Computed shear modulus and longitudinal speed of sound for crystals that contain arsenic

The table below lists the shear modulus and longitudinal speed of sound of 9 crystals that contain arsenic, calculated at the PET-MAD-S 1.6+D3(BJ) level with UPET. The mean atomic mass given in the table follows from the composition alone and does not depend on the calculations.

```
crystal	shear modulus (GPa)	longitudinal speed of sound (km/s)	mean atomic mass (u)
GaInAs2 (R3m)	31	4.31	84
Nb4As3P (C2)	95	6.14	78
AlGaIn2As4 (Pmm2)	32	4.51	78
Ga6Cu2AsP3Te4 (Fmm2)	36	4.54	76
Ga3As2P (P3m1)	44	5.07	65
Al6SbAs4P (C222)	39	5.71	51
Li2Zn2AsP (P-4m2)	53	5.58	42
CaAlAsO (P6_3mc)	48	6.23	39
Al5AsN4 (I-4)	101	9.17	27
```

The longitudinal speed of sound is highest for Al5AsN4 (9.17 km/s) and lowest for GaInAs2 (4.31 km/s). The longitudinal speed of sound and the shear modulus tend to increase together, so that crystals whose longitudinal speed of sound is higher mostly show a higher shear modulus. Not all pairs follow the trend. For Al6SbAs4P, the longitudinal speed of sound is higher than for Ga3As2P (5.71 km/s against 5.07 km/s), while the shear modulus of Al6SbAs4P (39 GPa) is lower than that of Ga3As2P (44 GPa). For the 4 crystals that contain gallium, the mean longitudinal speed of sound amounts to 4.61 km/s, whereas the other crystals have a mean of 6.57 km/s. With longitudinal speeds of sound of 6.14 km/s and 6.23 km/s, Nb4As3P and CaAlAsO are nearly alike in this respect, whereas their shear moduli, 95 GPa and 48 GPa, are clearly not.